**Films that contain phosphorus: band gap, surface energy and ionisation energy**

The unnamed code was used with r2SCAN to calculate the band gap, surface energy and ionisation energy of the 8 films that contain phosphorus tabulated below.

| crystal | crystal structure | film | band gap (eV) | surface energy (J/m²) | ionisation energy (eV) |
|---|---|---|---|---|---|
| OsP2(010) | Pnnm | 11.8 Å | 0.72 | 2.01 | 5.55 |
| BaAgP(11-20) | P6_3/mmc | 6.6 Å | 0.33 | 0.87 | 3.58 |
| BaZn2P2(100) | I4/mmm | 7.9 Å | 0.63 | 0.85 | 3.92 |
| Ga2PN(11-20) | P3m1 | 5.3 Å | 1.33 | 0.68 | 5.60 |
| Ga2InP3(10-10) | P6_3mc | 10.2 Å | 1.35 | 0.66 | 5.26 |
| Ba4P2O(110) | Cmce | 16.2 Å | 1.28 | 0.59 | 2.56 |
| InHgPSe(11-20) | R3m | 12.6 Å | 1.01 | 0.42 | 5.56 |
| Ag3PSe4(100) | Pmn2_1 | 7.8 Å | 1.77 | 0.26 | 5.65 |

The highest surface energy in the table belongs to OsP2(010) (2.01 J/m²), and the lowest to Ag3PSe4(100) (0.26 J/m²). There is a broad tendency for a higher surface energy to go with a smaller band gap. One counter-example is Ga2PN(11-20), whose surface energy of 0.68 J/m² is higher than the 0.42 J/m² of InHgPSe(11-20). Even so, its band gap is larger, at 1.33 eV compared with 1.01 eV.